Volume per atom and density for a set of crystals of two elements

The table lists the volume per atom and density of 16 crystals of two elements, calculated with PBE+TS in VASP 6.6.1. The mean atomic mass follows from the formula alone and does not come from the calculations.

| crystal | volume per atom (Å³) | density (g/cm³) | mean atomic mass (u) |
|---|---|---|---|
| HgTe (zinc blende) | 35.2 | 7.75 | 164 |
| SnTe (rock salt) | 31.8 | 6.43 | 123 |
| TaSe2 (CdI2 type) | 21.2 | 8.84 | 113 |
| TaN (NiAs type) | 10.7 | 15.11 | 97 |
| PtS2 (CdI2 type) | 18.1 | 7.94 | 86 |
| MoSe2 (P6_3/mmc) | 20.0 | 7.02 | 85 |
| TaS2 (CdI2 type) | 18.6 | 7.29 | 82 |
| GaAs (wurtzite) | 23.4 | 5.13 | 72 |
| GaAs (zinc blende) | 23.4 | 5.14 | 72 |
| ScGa3 (Cu3Au type) | 15.6 | 6.76 | 64 |
| Mg3Sb2 (P-3m1) | 25.3 | 4.16 | 63 |
| WCl6 (R-3) | 28.1 | 3.35 | 57 |
| ZnS (wurtzite) | 20.0 | 4.04 | 49 |
| TiAl (CsCl type) | 14.9 | 4.16 | 37 |
| GeH (P-3m1) | 17.7 | 3.46 | 37 |
| TiO2 (P4_2/mnm) | 10.5 | 4.22 | 27 |

Across the table, the density spans from 3.35 g/cm³ for WCl6 up to 15.11 g/cm³ for TaN. A higher mean atomic mass generally goes with a higher density, although not in every case. A departure from this pattern appears for WCl6 and TiO2. The mean atomic mass is higher for WCl6 (57 u) than for TiO2 (27 u), yet the density is lower for WCl6 (3.35 g/cm³) than for TiO2 (4.22 g/cm³). The atoms of WCl6 are heavier, yet WCl6 is the less dense of the two. They take up more room, with a volume per atom of 28.1 Å³ against 10.5 Å³ for TiO2. Since density is the mean atomic mass divided by the volume per atom, this accounts for the difference. The mean density is 10.41 g/cm³ among the 3 crystals that contain tantalum and 5.35 g/cm³ among the others.